# Defect formation energy and density of states near the Fermi level for a set of point defects in crystals that contain silicon

Listed below are the defect formation energy and density of states near the Fermi level of 11 point defects in crystals that contain silicon. All values were obtained from calculations with LDA in GPAW.

```
crystal     crystal structure                                                     defect  defect formation energy (eV)  DOS within 0.4 eV of the Fermi level (states/eV per atom)
Si3Ge2C                 I-4m2          Ge-on-Si antisite (next to 2 C), cell of 30 atoms                         0.308                                                       0.13
Co3NiSi8                 Cmmm          Ni-on-Co antisite (site 1 of 2), cell of 24 atoms                         0.256                                                       0.22
NbW2MoSi8                P2/m                  W vacancy (site 1 of 2), cell of 23 atoms                         3.701                                                       0.26
NiSi2                fluorite                          Si interstitial, cell of 25 atoms                         4.330                                                       0.33
CoNiSi4                  R-3m          Ni-on-Si antisite (4-fold site), cell of 24 atoms                         1.000                                                       0.37
Ta5Si3                 I4/mcm                Si vacancy (10-fold site), cell of 31 atoms                         4.534                                                       0.37
Pt6SiGe2                P-62m                               Ge vacancy, cell of 26 atoms                         2.730                                                       0.38
VPt2Si3                Pmc2_1  Pt vacancy (next to 2 Pt, 5 Si and 3 V), cell of 23 atoms                         2.827                                                       0.39
NbSiC2                 P6_3mc                         C-on-Si antisite, cell of 32 atoms                         4.303                                                       0.39
ZrPtSi2                  Pmma                        Zr-on-Pt antisite, cell of 32 atoms                         0.620                                                       0.49
Ti2NiRuSi2               R-3m                        Si-on-Ni antisite, cell of 24 atoms                         1.275                                                       0.54
```

No consistent connection is found between the defect formation energy and the density of states near the Fermi level of the crystals listed. The lowest defect formation energy is obtained for the Ni-on-Co antisite in Co3NiSi8, with 0.256 eV, and the highest for the Si vacancy in Ta5Si3, with 4.534 eV. The energies listed apply to neutral defects, where atoms are exchanged with the pure elements.